Computed values of density of states near the Fermi level and mean nearest-neighbour distance for crystals of four elements

Listed below are the calculated density of states near the Fermi level and mean nearest-neighbour distance of 8 crystals of four elements. All values come from PBE calculations carried out in GPAW.

```
crystal	DOS within 0.2 eV of the Fermi level (states/eV per atom)	mean nearest-neighbour distance (Å)
Ta2WCN2 (Amm2)	0.14	2.068
SrZrTi2O6 (P4/mmm)	0.52	2.084
HfTa3C2N2 (P3m1)	0.46	2.266
AlNiPtIr (R3m)	0.99	2.488
Ca2ZrVS6 (P-3m1)	0.40	2.503
Nb3V3GeSn (Pmm2)	1.35	2.529
Zr2Ti2Si3Ge (Pm)	0.36	2.560
SrZrNi2Sb2 (R3m)	0.23	2.632
```

The density of states near the Fermi level is highest for Nb3V3GeSn, at 1.35 states/eV per atom, and lowest for Ta2WCN2, at 0.14 states/eV per atom. No clear connection between the density of states near the Fermi level and the mean nearest-neighbour distance can be seen among these crystals. The 4 crystals that contain zirconium have a mean density of states near the Fermi level of 0.38 states/eV per atom, while the others have a mean of 0.73 states/eV per atom.